The elastic constant C12, maximum zone-centre phonon frequency without LO shift and Poisson's ratio shown here for 9 crystals that contain iodine come from PET-MAD-S 1.6 calculations run in UPET 0.3.1.

```json
[
  {"crystal": "CsI", "structure": "CsCl type", "C12 (GPa)": 5.35, "max. phonon at Γ, no LO shift (cm⁻¹)": 58.5, "Poisson's ratio": 0.22},
  {"crystal": "Cs2SnI6", "structure": "Fm-3m", "C12 (GPa)": 8.73, "max. phonon at Γ, no LO shift (cm⁻¹)": 158.0, "Poisson's ratio": 0.31},
  {"crystal": "CsSr2AsI2", "structure": "P-6m2", "C12 (GPa)": 18.13, "max. phonon at Γ, no LO shift (cm⁻¹)": 166.1, "Poisson's ratio": 0.33},
  {"crystal": "KSr2AsI2", "structure": "P-6m2", "C12 (GPa)": 19.86, "max. phonon at Γ, no LO shift (cm⁻¹)": 172.6, "Poisson's ratio": 0.29},
  {"crystal": "RbSr2AsI2", "structure": "P-6m2", "C12 (GPa)": 19.98, "max. phonon at Γ, no LO shift (cm⁻¹)": 167.6, "Poisson's ratio": 0.31},
  {"crystal": "NaSr2AsI2", "structure": "P-6m2", "C12 (GPa)": 21.41, "max. phonon at Γ, no LO shift (cm⁻¹)": 189.6, "Poisson's ratio": 0.34},
  {"crystal": "Na2CuSbI6", "structure": "P4/m", "C12 (GPa)": 22.38, "max. phonon at Γ, no LO shift (cm⁻¹)": 137.3, "Poisson's ratio": 0.37},
  {"crystal": "Mg2PI", "structure": "P3m1", "C12 (GPa)": 25.28, "max. phonon at Γ, no LO shift (cm⁻¹)": 317.8, "Poisson's ratio": 0.31},
  {"crystal": "Au4IN", "structure": "I-4m2", "C12 (GPa)": 70.14, "max. phonon at Γ, no LO shift (cm⁻¹)": 504.2, "Poisson's ratio": 0.40}
]
```

As a rule, a higher Poisson's ratio goes with a higher elastic constant C12 in this table, though not in every case. Compared with KSr2AsI2, Cs2SnI6 has the higher Poisson's ratio (0.31 against 0.29), yet its elastic constant C12, at 8.73 GPa against 19.86 GPa, is lower. Averaged over the 3 crystals that contain caesium, the Poisson's ratio is 0.29. For the rest it is 0.34.

Whether every crystal listed here can actually be made is not settled by these calculations. Some are known only on paper.